# Crystals that contain tin, calculated minimum direct gaps

The table below lists minimum direct gaps for 11 crystals that contain tin, calculated with PBEsol in GPAW with local orbitals. Mean atomic mass is taken from the formula and is not an output of the calculations.

| crystal | structure | mean atomic mass (u) | minimum direct gap (eV) |
|---|---|---|---|
| SnO2 | rutile | 50 | 0.7 |
| SiGeSn2O8 | Pmmm | 39 | 0.8 |
| ZrSnSe4 | I-4 | 88 | 1.0 |
| CdSnS2 | P3m1 | 74 | 1.2 |
| SnO2 | I4_1/amd | 50 | 1.7 |
| HfSn3O8 | C2/m | 55 | 1.7 |
| TiSn3O8 | C2/m | 44 | 1.9 |
| HfSnPb2O6 | P4/mmm | 81 | 2.4 |
| TiSnPb2O6 | I4mm | 68 | 2.5 |
| SnF2 | fluorite | 52 | 3.2 |
| SnF2 | P2_12_12_1 | 52 | 3.7 |

At the top of the minimum direct gap range is SnF2 (P2_12_12_1) with 3.7 eV. At the bottom is SnO2 (rutile) with 0.7 eV. In this table, minimum direct gap and mean atomic mass show no clear relation.